**Data for crystals of space group P-3m1 that contain phosphorus: effective hole mass and minimum direct gap**

The table lists the effective hole mass and minimum direct gap of 6 crystals of space group P-3m1 that contain phosphorus, calculated with PBE in FLEUR. The atomic positions and cell shapes come from an earlier relaxation with PBEsol. Mean atomic masses are derived from the formulas, not from the calculations.

```
crystal  hole mass (mₑ)  mean atomic mass (u)  minimum direct gap (eV)
CaCd2P2            0.19                    65                     0.97
SrZn2P2            0.22                    56                     0.97
CaZn2P2            0.22                    47                     1.09
CaBe2P2            0.27                    24                     1.42
Mg3P2              0.31                    27                     1.84
BaMg2P2            0.35                    50                     1.79
```

For the 3 members that contain calcium, the mean minimum direct gap is 1.16 eV. For all other members it is 1.53 eV. A larger minimum direct gap mostly goes with a larger effective hole mass in these crystals. Counter to this, Mg3P2 combines a larger minimum direct gap than BaMg2P2 (1.84 eV against 1.79 eV) with a smaller effective hole mass (0.31 mₑ against 0.35 mₑ).